The following 8 crystals that contain carbon are listed with their densities, as calculated with PBEsol+D4 in the unnamed program. The mean atomic mass follows from the formula alone and does not come from the calculations.

| crystal | structure | mean atomic mass (u) | density (g/cm³) |
|---|---|---|---|
| ZrC | rock salt | 52 | 6.8 |
| WC | WC type | 98 | 16.0 |
| SiC | P6_3mc | 20 | 3.3 |
| TiC | rock salt | 30 | 5.1 |
| WC | rock salt | 98 | 16.0 |
| NbC | rock salt | 52 | 8.0 |
| HfC | rock salt | 95 | 13.0 |
| SiC | wurtzite | 20 | 3.3 |

Crystals with a higher density tend to have a higher mean atomic mass as well. The density of a crystal follows from two numbers: the mean atomic mass and the volume per atom. Dividing the first, in u, by the second, in Å³, and multiplying by 1.6605 gives g/cm³. Along TiC 5.1 g/cm³, ZrC 6.8 g/cm³, HfC 13.0 g/cm³, one element changes down a single group, and each step brings a larger value of the density.